## Computed mean nearest-neighbour distance, formation energy and density of selected crystals of space group Pm

For 12 crystals of space group Pm, mean nearest-neighbour distance, formation energy and density were computed at the PBE level using VASP and are summarized in the table. Unlike the other columns, the mean atomic mass follows from the chemical formula rather than from calculation.

```
crystal       mean nearest-neighbour distance (Å)  formation energy (eV/atom)  density (g/cm³)  mean atomic mass (u)
Al2GaInP3N                                 2.1854                      −0.405              3.7                    43
Cu2Se3S                                    2.3566                      −0.082              5.7                    66
InCuAg4Sn2                                 2.8146                       0.035              8.7                   106
HfCo2PdSi4                                 2.3792                      −0.420              7.7                    64
Ni3Ag2PdSn2                                2.6798                      −0.077              9.8                    92
TaNb4C2N3                                  2.2389                      −0.820              9.2                    62
SiGe2Sn                                    2.4875                       0.064              4.7                    73
Si5GeP4N4                                  1.9040                      −0.200              3.0                    28
Mg6Zn3CdO10                                2.1342                      −2.102              5.0                    31
Sc2AlGaIn2N6                               2.1787                      −0.652              6.2                    42
Al2Ga2Sb2AsP                               2.4950                      −0.249              4.3                    68
Mg2Zn2SeS3                                 2.4132                      −1.044              3.3                    44
```

Among the listed crystals, mean nearest-neighbour distance is largest for InCuAg4Sn2 (2.8146 Å) and smallest for Si5GeP4N4 (1.9040 Å). The data show a general trend of mean atomic mass rising with mean nearest-neighbour distance. For Mg2Zn2SeS3 and Cu2Se3S the trend does not hold: Mg2Zn2SeS3 has the larger mean nearest-neighbour distance (2.4132 Å, 2.3566 Å for Cu2Se3S), and its mean atomic mass of 44 u is lower than the 66 u of Cu2Se3S. PBE typically gives volumes slightly larger than measured, and hence densities slightly too low.